### Distance to the site's neighbours, gap between filled and empty levels and maximum atomic spin moment of point defects in crystals that contain boron

This brief covers 8 point defects in crystals that contain boron. For each, it gives distance to the site's neighbours, gap between filled and empty levels and maximum atomic spin moment. The values come from r2SCAN calculations run in the unnamed code.

```
crystal   crystal structure                      defect  mean distance to neighbours (Å)  gap between filled and empty levels (eV)  max. spin moment of an atom (μB)
BN                        –               25% Si, sheet                           1.6923                                       1.5                              0.10
CuBC4N4               P-43m  Pb-doped, cell of 40 atoms                           2.5636                                       0.9                              0.19
CuBSe2                I-42d   I-doped, cell of 32 atoms                           2.4634                                       0.7                              0.24
B                      R-3m  Be-doped, cell of 48 atoms                           1.8412                                       0.2                              0.25
Mg3BN3             P6_3/mmc                      25% Ge                           1.7782                                       0.0                              0.21
Al3BN4               Cmc2_1  Zn-doped, cell of 48 atoms                           1.9679                                       0.0                              0.12
GaBO3                  R-3c  Zn-doped, cell of 40 atoms                           1.7753                                       0.0                              0.19
SrSnB2O6                R-3  In-doped, cell of 40 atoms                           2.1443                                       0.0                              0.06
```

No clear trend links the distance to the site's neighbours to the gap between filled and empty levels here.